This table covers 8 crystals of space group F-43m. For each, it gives the density of states near the Fermi level, formation energy, degree of spin polarisation near the Fermi level and maximum atomic spin moment, calculated with PBEsol in VASP.

```
crystal	DOS within 0.2 eV of the Fermi level (states/eV per atom)	formation energy (eV/atom)	degree of spin polarisation (%)	max. spin moment of an atom (μB)
ZnNiAuRh	1.1	-0.086	59	0.450
LaCeCu4	1.5	-0.028	9	0.506
SrTiCuH6	0.8	-0.044	85	0.802
MnCoOsSi	0.6	-0.308	98	2.812
MnFeCoSn	0.8	-0.018	70	2.827
Fe2PtSn	0.6	-0.065	41	2.835
MgMn2Co	0.7	0.372	17	3.269
MnCoRhGe	0.3	-0.314	87	3.324
```

For maximum atomic spin moment, MnCoRhGe stands at the top with 3.324 μB. ZnNiAuRh stands at the bottom with 0.450 μB. Crystals with a higher density of states near the Fermi level tend to have a smaller maximum atomic spin moment. An exception is MgMn2Co. Its density of states near the Fermi level of 0.7 states/eV per atom is higher than the 0.6 states/eV per atom of MnCoOsSi. Its maximum atomic spin moment of 3.269 μB is larger than the 2.812 μB of MnCoOsSi. The 4 crystals that contain cobalt have a mean maximum atomic spin moment of 3.058 μB. The others have a mean of 1.148 μB.